## Table of work function and density of states near the Fermi level for films that contain silicon

This table holds the work function and density of states near the Fermi level that I calculated for 11 films that contain silicon. The calculations were done with PBE in SIESTA. Before these calculations, I had relaxed the crystal structures with PBEsol.

| crystal | crystal structure | film | work function (eV) | DOS within 0.2 eV of the Fermi level (states/eV per atom) |
|---|---|---|---|---|
| CoNiSi2(010) | Pmc2_1 | 23.0 Å | 3.887 | 0.393 |
| PtSi(100) | Pnma | 8.4 Å | 4.901 | 0.346 |
| TiSi2(100) | Fddd | 4.8 Å | 3.665 | 0.618 |
| TiSi(010) | Cmmm | 12.4 Å | 3.321 | 0.665 |
| W2MoSi6(110) | Fmmm | 3.9 Å | 4.803 | 0.473 |
| WMoSi4(010) | Cmmm | 11.7 Å | 4.369 | 0.375 |
| VSiC2(11-20) | R3m | 4.6 Å | 4.602 | 0.400 |
| PdSi(010) | Pnma | 6.9 Å | 4.520 | 0.357 |
| TiTaSi2(11-20) | P-6m2 | 8.7 Å | 3.135 | 0.644 |
| Y3Si2I(11-20) | P-3m1 | 8.3 Å | 3.071 | 0.490 |
| NiPdSiGe(110) | Pmm2 | 7.0 Å | 4.594 | 0.371 |

The density of states near the Fermi level and the work function tend to move in opposite directions: a higher density of states near the Fermi level usually comes with a smaller work function. An exception is W2MoSi6(110): its density of states near the Fermi level (0.473 states/eV per atom) is higher than that of WMoSi4(010) (0.375 states/eV per atom), yet its work function (4.803 eV) is larger than that of WMoSi4(010) (4.369 eV). Averaged over the 3 crystals that contain titanium, the density of states near the Fermi level is 0.642 states/eV per atom, against 0.401 states/eV per atom for the remaining ones. The largest value of density of states near the Fermi level in this set, 0.665 states/eV per atom, is that of TiSi(010). The smallest, 0.346 states/eV per atom, is that of PtSi(100).